Calculated mean nearest-neighbour distance and surface energy for films that contain tantalum

Below are the mean nearest-neighbour distance and surface energy of 10 films that contain tantalum. All values were calculated with PET-OMat-S using UPET 0.3.1.

```
crystal          crystal structure    film  mean nearest-neighbour distance (Å)  surface energy (J/m²)
Ta2C(10-10)              CdI2 type  16.1 Å                                2.170                    3.2
TaNbN2(010)                   Pmm2  13.2 Å                                2.183                    2.6
Ta2V3Si(10-10)            P6_3/mmc   8.4 Å                                2.544                    2.6
TaN(11-20)                 WC type   8.8 Å                                2.152                    2.6
TaNbN(100)                  P4/nmm   6.3 Å                                2.111                    2.1
TaSi2(0001)                 P6_222   4.4 Å                                2.554                    2.0
TaC(10-10)                  P6_3mc   5.9 Å                                2.024                    1.8
TiTa3NbC5(010)                Imm2   6.7 Å                                2.172                    1.3
TaNbCN(010)                   Pmm2  11.0 Å                                2.166                    1.1
Sr2LaTaAs4(100)               C2/m  14.3 Å                                2.803                    0.9
```

Of all entries, Ta2C(10-10) has the highest surface energy, at 3.2 J/m², and Sr2LaTaAs4(100) the lowest, at 0.9 J/m². For this set of crystals, mean nearest-neighbour distance and surface energy vary without any clear connection. Close in mean nearest-neighbour distance (2.152 Å and 2.172 Å), TaN(11-20) and TiTa3NbC5(010) are clearly apart in surface energy (2.6 J/m² and 1.3 J/m²).